Calculated effective electron mass and band gap of crystals of space group C2

The table below lists the calculated effective electron mass and band gap of 6 crystals of space group C2, obtained with PBE+D3 in SIESTA. The mean atomic mass is included for reference. It follows from the formula and is not an outcome of the calculations.

| crystal | mean atomic mass (u) | electron mass (mₑ) | band gap (eV) |
|---|---|---|---|
| Ga3In2P5 | 59.37 | 0.08 | 1.189 |
| Cs3RbGa4S8 | 63.72 | 0.32 | 3.087 |
| Ga3In2N5 | 50.88 | 0.07 | 0.618 |
| Si2SnS6 | 40.80 | 0.49 | 1.226 |
| Mg2CdHg3Te6 | 127.37 | 0.07 | 0.712 |
| Mg2Cd3HgTe6 | 112.67 | 0.09 | 1.112 |

Among these crystals, Cs3RbGa4S8 has the largest band gap at 3.087 eV, while Ga3In2N5 has the smallest at 0.618 eV. There is a general trend for the band gap to be larger where the effective electron mass is larger. Not every crystal follows this pattern. Compare Si2SnS6 and Cs3RbGa4S8, whose effective electron mass values are 0.49 mₑ and 0.32 mₑ, respectively. Although the effective electron mass of Si2SnS6 is larger, its band gap (1.226 eV) is smaller than that of Cs3RbGa4S8 (3.087 eV). The band gaps here come from PBE+D3, which usually gives smaller values than are measured.